## Computed electron affinity, band gap and mean nearest-neighbour distance across films that contain oxygen

The table below lists the electron affinity, band gap and mean nearest-neighbour distance of 13 films that contain oxygen. All values were calculated with r2SCAN in VASP 6.6.1.

```
crystal,crystal structure,film,electron affinity (eV),band gap (eV),mean nearest-neighbour distance (Å)
KMgNiIO6(11-20),P312,10.4 Å,5.5,0.5,1.953
GaAgO2(11-20),R-3m,7.5 Å,4.3,1.1,1.953
TiGeO4(010),Cmmm,9.6 Å,6.6,1.2,1.881
GeSnO4(010),Cmmm,13.3 Å,6.2,1.6,1.927
TaVO5(010),P2_1/m,7.4 Å,5.0,1.9,1.770
Li2TiO3(010),C2/c,12.8 Å,4.3,2.3,1.933
MgV2O6(010),C2/m,5.2 Å,5.1,2.9,1.722
ZrTiO4(001),P2_1,15.4 Å,1.4,3.0,1.977
TaAlO4(001),P2/c,4.9 Å,3.9,3.2,1.830
Al2Ge2O7(001),C2/c,4.6 Å,2.8,4.0,1.690
HfO2(001),Pnma,13.0 Å,3.9,4.2,2.060
Sc2O3(0001),R-3c,7.2 Å,3.4,5.4,2.034
SiO2(001),C2/c,3.4 Å,3.1,5.6,1.665
```

The electron affinity spans from 1.4 eV for ZrTiO4(001) to 6.6 eV for TiGeO4(010). As a rule, where the band gap is larger, the electron affinity is smaller. The band gap of HfO2(001) is larger than that of ZrTiO4(001), 4.2 eV compared with 3.0 eV, and still its electron affinity is larger: 3.9 eV for HfO2(001), 1.4 eV for ZrTiO4(001).